### Calculated gap between filled and empty levels and substitution energy of iron-doped crystals

Listed below are 7 iron-doped crystals with their gap between filled and empty levels and substitution energy, all calculated with r2SCAN using the unnamed plane-wave code.

```
crystal	crystal structure	defect	gap between filled and empty levels (eV)	substitution energy (eV)
ZnAg2I4	Pmn2_1	Fe-doped, cell of 28 atoms	0.93	1.14
GaN	wurtzite	Fe-doped, cell of 48 atoms	1.94	1.61
Ge3N4	P6_3/m	Fe-doped, cell of 42 atoms	0.15	2.04
BaTiO3	P6_3/mmc	Fe-doped, cell of 30 atoms	0.00	6.59
WO3	P4/ncc	Fe-doped, cell of 32 atoms	0.00	7.88
HfO2	P4_2/nmc	Fe-doped, cell of 48 atoms	1.15	8.02
Ta2O5	Cmmm	Fe-doped, cell of 28 atoms	0.55	8.52
```

The substitution energy and the gap between filled and empty levels appear unrelated across these crystals. The substitution energy is almost equal for Fe-doped WO3 and Fe-doped HfO2, at 7.88 eV and 8.02 eV. Their gaps between filled and empty levels differ clearly, at 0.00 eV and 1.15 eV. Only neutral defects are included. Atoms added or removed are exchanged with the pure elements.